**Densities of states near the Fermi level of crystals that contain palladium from calculation**

Calculations with PBE in VASP supplied the densities of states near the Fermi level shown here for 17 crystals that contain palladium. Before the calculations, each structure was relaxed with PBEsol. Unlike the other columns, the mean atomic mass comes directly from the formula, not from calculation.

| crystal | structure | mean atomic mass (u) | DOS within 0.2 eV of the Fermi level (states/eV per atom) |
|---|---|---|---|
| Zr6ZnPd | Pm-3 | 90 | 1.30 |
| AgAuPd2Sn2 | P-3m1 | 126 | 0.28 |
| PdPb2 | I4/mcm | 174 | 0.49 |
| Ti3Ga2Pd3B | Amm2 | 68 | 0.68 |
| Pd2Ge | P-62m | 95 | 0.24 |
| PdPtSn8 | C222 | 125 | 0.35 |
| CoNiPd2 | Cm | 83 | 1.15 |
| Ni3Pd2Pt3 | Pmmm | 122 | 1.59 |
| CoPdSiGe | P2_1 | 67 | 0.50 |
| Pd4Se | P-42_1c | 101 | 0.46 |
| Pd3Ir3Si2Ge | P-6 | 114 | 0.66 |
| Fe2PdPt | Pmmm | 103 | 0.64 |
| ZnPd5Se | P4/mmm | 97 | 0.25 |
| NiPdPtSi | Pmc2_1 | 97 | 0.55 |
| CoPdB | Fmmm | 59 | 0.85 |
| Ni3PdSi3Ge | Pm | 55 | 0.31 |
| CoPdSiGe | Pm | 67 | 0.32 |

Among all entries, Ni3Pd2Pt3 shows the highest density of states near the Fermi level (1.59 states/eV per atom) and Pd2Ge the lowest (0.24 states/eV per atom). In this set, knowing the mean atomic mass of a crystal says little about its density of states near the Fermi level.